Computed substitution energy, distance to the site's neighbours and change in volume per atom of yttrium-doped crystals

For 11 yttrium-doped crystals, the substitution energy, distance to the site's neighbours and change in volume per atom were calculated at the r2SCAN level in VASP 6.6.1. The results are tabulated below.

| crystal | crystal structure | defect | substitution energy (eV) | mean distance to neighbours (Å) | change in volume (%) |
|---|---|---|---|---|---|
| ZrHf2SnO8 | Pmmm | Y-doped, cell of 24 atoms | 3.345 | 2.2198 | 3.0 |
| ZrHfO4 | Pc | Y-doped, cell of 24 atoms | 2.691 | 2.2731 | 2.3 |
| ZrO2 | P4_2/nmc | Y-doped, cell of 24 atoms | 2.463 | 2.2786 | 2.0 |
| Ta | bcc | Y-doped, cell of 32 atoms | 2.006 | 2.9653 | 1.3 |
| ZrCr2 | cubic Laves | Y-doped, cell of 24 atoms | 1.678 | 3.0087 | 1.2 |
| ScNi2 | cubic Laves | Y-doped, cell of 24 atoms | 0.391 | 2.9266 | 1.6 |
| NbW2 | cubic Laves | Y-doped, cell of 24 atoms | 0.001 | 3.1762 | 1.6 |
| ScP | rock salt | Y-doped, cell of 32 atoms | -0.131 | 2.7385 | 1.4 |
| MgZnO2 | Cm | Y-doped, cell of 36 atoms | -0.154 | 2.1412 | 3.5 |
| MgSc2S4 | spinel | Y-doped, cell of 28 atoms | -0.377 | 2.7068 | 1.7 |
| CdO | rock salt | Y-doped, cell of 32 atoms | -5.793 | 2.3025 | 1.4 |

The change in volume per atom was largest for Y-doped MgZnO2 (3.5 %) and smallest for Y-doped ZrCr2 (1.2 %). A larger distance to the site's neighbours mostly went together with a smaller change in volume per atom.

The trend did not hold for Y-doped ScNi2 compared with Y-doped CdO. Although Y-doped ScNi2 had the larger distance to the site's neighbours (2.9266 Å versus 2.3025 Å), its change in volume per atom (1.6 %) was larger than that of Y-doped CdO (1.4 %). Of the entries, 5 contain oxygen. Their mean change in volume per atom was 2.4 %, against 1.5 % for the others. The energies listed were for neutral defects, referenced to the pure elements as the source and sink of atoms.